### Films that contain cobalt: maximum atomic spin moment and density of states near the Fermi level

Calculations with PBE in FLEUR supply the maximum atomic spin moment and density of states near the Fermi level of 15 films that contain cobalt, and these values make up the table below. Before these calculations, the structures were relaxed with a different method, PBEsol.

| crystal | crystal structure | film | max. spin moment of an atom (μB) | DOS within 0.2 eV of the Fermi level (states/eV per atom) |
|---|---|---|---|---|
| Al2Fe3Co5(110) | – | 10 Å, Al at the surface | 2.748 | 0.562 |
| Al2CoAg(110) | P4/mmm | 8.1 Å | 0.001 | 0.487 |
| Co3Cu2(001) | – | 9 Å, Cu at the surface | 1.636 | 0.986 |
| HfGaCo2(110) | – | 9 Å, Ga at the surface | 0.868 | 0.629 |
| CoRu(0001) | – | 9 Å, Co at the surface | 1.628 | 1.321 |
| Co3Mo(111) | Cu3Au type | 8.2 Å | 0.622 | 1.153 |
| CoCu(001) | – | 7 Å, Co at the surface | 1.891 | 1.178 |
| TiFeCo2(110) | – | 8 Å, Ti at the surface | 2.665 | 0.729 |
| Fe2Co3Mo(010) | – | 12 Å, Mo at the surface | 2.602 | 1.192 |
| Co2Rh3(0001) | – | 11 Å, Co at the surface | 1.983 | 1.619 |
| Co3Pd(110) | Pmmm | 8.3 Å | 1.889 | 0.975 |
| MnCo(110) | CsCl type | 9.9 Å | 3.105 | 1.116 |
| Co3Ru(0001) | P6_3/mmc | 8.0 Å | 1.383 | 1.819 |
| FeCo(110) | – | 8 Å, Fe at the surface | 2.848 | 0.662 |
| FeCoPd(0001) | – | 12 Å, Pd at the surface | 2.649 | 0.849 |

- The maximum atomic spin moment is largest for MnCo(110), which reaches 3.105 μB, and smallest for Al2CoAg(110), which has 0.001 μB.
- No clear tendency links the density of states near the Fermi level with the maximum atomic spin moment in this set of crystals.
- If we separate the 5 crystals that contain iron from the rest, we find a mean maximum atomic spin moment of 2.702 μB for them and of 1.501 μB for the others.